This brief covers 11 crystals of four elements. Their formation energy and minimum direct gap were calculated with revPBE, run in SIESTA.

```
crystal             formation energy (eV/atom)  minimum direct gap (eV)
Li2AlAgN2 (Pmn2_1)                      -0.391                    0.342
Mg2Hg2TeSe3 (Cm)                        -0.738                    0.460
Sr2ZrHfN4 (C2/m)                        -1.490                    0.801
Mg2Cd2TeSe3 (Cm)                        -0.878                    1.103
CaTi2PbO6 (Cmcm)                        -2.727                    1.365
Mg2Zn2TeSe3 (Cm)                        -0.861                    1.463
Ba2ZrSnO6 (P4/mmm)                      -2.644                    1.828
CaCdSeS (Pmm2)                          -1.254                    1.874
Ba2TiSnO6 (P4/mmm)                      -2.639                    2.232
BaCaZr2O6 (Amm2)                        -3.214                    3.534
LuTa2AlO8 (P2)                          -2.912                    3.807
```

- Of all the entries, LuTa2AlO8 has the largest minimum direct gap, at 3.807 eV. The smallest minimum direct gap, 0.342 eV, is found for Li2AlAgN2.
- As a tendency, a higher formation energy goes with a smaller minimum direct gap.
- For Mg2Zn2TeSe3 and Sr2ZrHfN4 the order is different: Mg2Zn2TeSe3 has the higher formation energy (-0.861 eV/atom versus -1.490 eV/atom), while its minimum direct gap (1.463 eV) is larger than that of Sr2ZrHfN4 (0.801 eV).
- Splitting the table, the 5 crystals that contain oxygen give a mean minimum direct gap of 2.553 eV, and the rest give 1.007 eV.